9 point defects in crystals that contain nitrogen were calculated with r2SCAN in VASP. The table gives their defect formation energy and gap between filled and empty levels.

| crystal | crystal structure | defect | defect formation energy (eV) | gap between filled and empty levels (eV) |
|---|---|---|---|---|
| Ga4InN5 | I-4 | He interstitial, cell of 31 atoms | 2.20 | 1.605 |
| Si3Ge3N8 | Cc | N vacancy (site 6 of 8), cell of 27 atoms | 4.86 | 0.825 |
| Ga3In2N5 | R3m | In-on-Ga antisite (site 3 of 3), cell of 30 atoms | 0.99 | 0.503 |
| InAlN2 | P3m1 | In vacancy (site 1 of 3), cell of 35 atoms | 5.77 | 0.262 |
| Sc3AlGa2N6 | Cm | Sc vacancy (site 1 of 3), cell of 35 atoms | 9.34 | 0.212 |
| In5As2P2N | R3m | In-on-As antisite (site 2 of 2), cell of 30 atoms | 2.18 | 0.000 |
| Hf3N4 | I-43d | Cu interstitial, cell of 29 atoms | 2.65 | 0.000 |
| Ge2SiN4 | P2_1/m | N vacancy (site 3 of 4), cell of 27 atoms | 3.13 | 0.000 |
| Sc4AlN5 | R-3m | N vacancy (site 3 of 3), cell of 39 atoms | 4.30 | 0.000 |

Averaged over the 3 crystals that contain gallium, the gap between filled and empty levels is 0.773 eV. The remaining entries average 0.181 eV. Knowing the gap between filled and empty levels of an entry says little about its defect formation energy in this table. These are neutral defects, and their energies use the pure elements as the source and sink of atoms.